For 18 crystals that contain platinum, the mean nearest-neighbour distance and density were calculated with PET-MAD-S 1.6 using UPET. The values are given below. Unlike the other columns, the mean atomic mass is taken from the formula rather than from the calculations.

```
crystal       structure  mean nearest-neighbour distance (Å)  mean atomic mass (u)  density (g/cm³)
PtBi2            I4/mmm                                 2.97                 204.3           13.225
BaPtPb            P2_13                                 2.90                 179.9            9.207
Mg6AuPt           P-6m2                                 2.88                  67.2            6.108
Pt7Sn             Fm-3m                                 2.82                 185.5           19.454
Ca2ZnPt            Amm2                                 2.80                  85.2            5.811
AgPt               R-3m                                 2.78                 151.5           15.580
PdPt               R-3m                                 2.77                 150.8           16.564
PdPt3Mo2           Pmm2                                 2.73                 147.3           16.225
LaGaPt2Ge          Pmm2                                 2.68                 134.3           11.456
Rb2PtCl4         P4/mmm                                 2.62                  72.5            3.751
Ga3Pt5             Cmmm                                 2.61                 148.1           16.495
Al4CuPt            Cmme                                 2.57                  61.1            6.562
PtIrMo6            Pm-3                                 2.55                 120.4           12.974
Al2NiPt          Pmn2_1                                 2.50                  76.9            9.285
PdPtSi     half-Heusler                                 2.46                 109.9           11.917
PtSi2              Pnnm                                 2.39                  83.8            8.705
NiPtGe             Pmmn                                 2.36                 108.8           12.992
Rb2PtF6           P-3m1                                 2.17                  53.3            5.468
```

The lowest density is obtained for Rb2PtCl4 (3.751 g/cm³) and the highest density for Pt7Sn (19.454 g/cm³). Where a crystal has a higher density than another, its mean atomic mass is in most cases higher as well.

An exception is found for NiPtGe and BaPtPb: NiPtGe has the higher density of the two (12.992 g/cm³ against 9.207 g/cm³), yet its mean atomic mass is lower (108.8 u against 179.9 u). Although the atoms of BaPtPb are heavier than those of NiPtGe, BaPtPb has the lower density. The reason is the volume per atom, which is 32.4 Å³ for BaPtPb and 13.9 Å³ for NiPtGe, and density is mean atomic mass divided by that volume. The mean atomic mass of PtBi2 (204.3 u) and that of NiPtGe (108.8 u) differ clearly, even though their density is almost the same (13.225 g/cm³ and 12.992 g/cm³). The mean density is 14.902 g/cm³ for the 3 crystals that contain palladium and 10.472 g/cm³ for all others in the table.